**The Poisson's ratio and volume per atom of crystals that contain cadmium**

Calculations with PET-OMat-S in UPET 0.3.1 yield the Poisson's ratio and volume per atom for 16 crystals that contain cadmium. These values make up the table.

| crystal | structure | Poisson's ratio | volume per atom (Å³) |
|---|---|---|---|
| Cd4P6ICl | C2 | 0.2671 | 24.12 |
| In2CdSnAs3P | Cm | 0.2828 | 28.77 |
| Be4CdTeS4 | R3m | 0.2864 | 18.01 |
| Cd4SnSe5 | R-3m | 0.3064 | 24.55 |
| ZnCdSe2 | R3m | 0.3160 | 26.70 |
| Zn2CdHgS4 | P1 | 0.3223 | 23.19 |
| Mg2ZnCdTe4 | P3m1 | 0.3281 | 33.76 |
| MgCdHg2Te3S | Aem2 | 0.3371 | 33.28 |
| Mg2Cd2TeSe3 | Cm | 0.3381 | 30.00 |
| Mg3Cd3Te5Se | Cm | 0.3407 | 34.04 |
| CdHgS2 | R3m | 0.3484 | 26.55 |
| CdPb2Te2Se | P-3m1 | 0.3566 | 31.31 |
| Al9CdFeMo | P-6m2 | 0.3663 | 16.85 |
| Th2LaCd3Ir3 | Amm2 | 0.3707 | 22.98 |
| MgCd2CuS4 | P3m1 | 0.3730 | 23.23 |
| CdPb4Te4S | R3m | 0.4334 | 32.29 |

The Poisson's ratio and the volume per atom show no clear relation in this table. Zn2CdHgS4 and Mg2ZnCdTe4 match closely in Poisson's ratio, at 0.3223 and 0.3281 respectively. Their volumes per atom, 23.19 Å³ and 33.76 Å³, do not.